Crystals of three elements: net spin moments per atom

Below are the net spin moments per atom of 10 crystals of three elements. They come from LDA calculations in CP2K. Before these calculations, all structures had been relaxed with PBE. Unlike the other columns, the mean atomic mass needs no calculation. The formula gives it.

| crystal | net moment per atom (μB) | mean atomic mass (u) |
|---|---|---|
| Mn4Sb3As (P-6m2) | 1.64 | 82.49 |
| K2Mn2O3 (P2_1/c) | 1.43 | 33.72 |
| MnCO3 (R-3c) | 1.00 | 22.99 |
| MnBiO3 (P4mm) | 0.79 | 62.38 |
| MnAsO4 (Cmcm) | 0.67 | 32.31 |
| MgV4O8 (F-43m) | 0.41 | 27.39 |
| Mg7CuO8 (P2/m) | 0.06 | 22.60 |
| Mn2HgSn (Pmmm) | 0.00 | 107.29 |
| NiCuF4 (Cmmm) | 0.00 | 33.04 |
| BiFeO3 (R3c) | 0.00 | 62.56 |

MnBiO3 and BiFeO3 have nearly the same mean atomic mass, 62.38 u and 62.56 u. Their net spin moments per atom differ clearly: 0.79 μB and 0.00 μB. Mean atomic mass and net spin moment per atom vary without a clear pattern across the table. On average, the net spin moment per atom is 0.92 μB for the 6 crystals that contain manganese. For the rest, it is 0.12 μB.